# Crystals that contain lithium: calculated formation energy, static permittivity and birefringence

The table below lists the formation energy, static permittivity and birefringence of 11 crystals that contain lithium, all calculated with PBEsol in VASP.

| crystal | formation energy (eV/atom) | static relative permittivity | birefringence, extraordinary less ordinary index |
|---|---|---|---|
| LiLuO2 (R-3m) | −2.9520 | 29.5 | −0.2332 |
| LiHfAlPd (F-43m) | −0.6230 | 27.6 | 0.0000 |
| LiInO2 (I4_1/amd) | −1.8130 | 23.1 | −0.0119 |
| KLi2Sb (Heusler) | −0.5174 | 16.8 | 0.0000 |
| K4Li4Te3S (I4mm) | −1.0990 | 9.7 | −0.0671 |
| Li8SO3 (Pm-3m) | −1.6494 | 9.5 | 0.0000 |
| K4Li4TeS3 (I4mm) | −1.1832 | 9.2 | −0.0415 |
| NaLi7O4 (P-43m) | −1.7481 | 8.8 | 0.0000 |
| K4Li4Se3S (I4mm) | −1.2267 | 8.4 | −0.0460 |
| LiYF4 (I4_1/a) | −3.7984 | 8.1 | 0.0337 |
| LiNO3 (R-3c) | −1.1028 | 7.0 | −0.2828 |

In this set, no crystal exceeds LiLuO2 in static permittivity (29.5), and none falls below LiNO3 (7.0). The formation energy does not follow the static permittivity in any recognisable way across this set. The 4 crystals that contain sulfur have a mean static permittivity of 9.2, the others one of 17.3.